Volume per atom and density of crystals of four elements

Table 1 lists the volume per atom and density of 17 crystals of four elements. I calculated all values with r2SCAN+D3(BJ)-ATM in the unnamed plane-wave code.

```
crystal     structure  volume per atom (Å³)  density (g/cm³)
Cs4GeSnI12       R-3m                  43.4              4.8
Ga3InSb3As       Amm2                  28.6              5.6
ZrHfP2I2           Pm                  27.9              5.8
ZnAlAsSe          R3m                  22.5              4.5
HfTaSeS3         P3m1                  21.7              6.8
W2MoSnS8         Pmm2                  19.4              6.0
Zr2HfAlN         Cmcm                  17.1              7.8
CdMoTeO6      P-42_1m                  14.0              5.7
AlGaIn4N6          Cm                  13.8              6.4
LaTaGe2O8       I-4m2                  12.6              6.5
MgIn2SnO6       P-6m2                  12.5              6.2
ZrNbCN           P4mm                  11.7              7.5
Hf3Mo3C2N4      P-3m1                  11.3             11.0
Zr2HfTiO8         I-4                  11.0              6.8
LaAl2BiO6      P4/mmm                  10.7              7.8
Nb3Mo3C2N4      P-3m1                  10.6              8.4
YScGa6N8         C2/m                  10.4              6.6
```

Of the crystals in the table, Hf3Mo3C2N4 has the highest density, 11.0 g/cm³, and ZnAlAsSe has the lowest, 4.5 g/cm³. On the whole, the density falls as the volume per atom rises: where the volume per atom is larger, the density is mostly lower. The trend breaks down for HfTaSeS3 relative to MgIn2SnO6. Its volume per atom is larger, at 21.7 Å³ against 12.5 Å³, but its density is higher, at 6.8 g/cm³ against 6.2 g/cm³. That HfTaSeS3 is denser than MgIn2SnO6 even though its volume per atom is larger is explained by the masses of its atoms, which average 89 u compared with 47 u for MgIn2SnO6.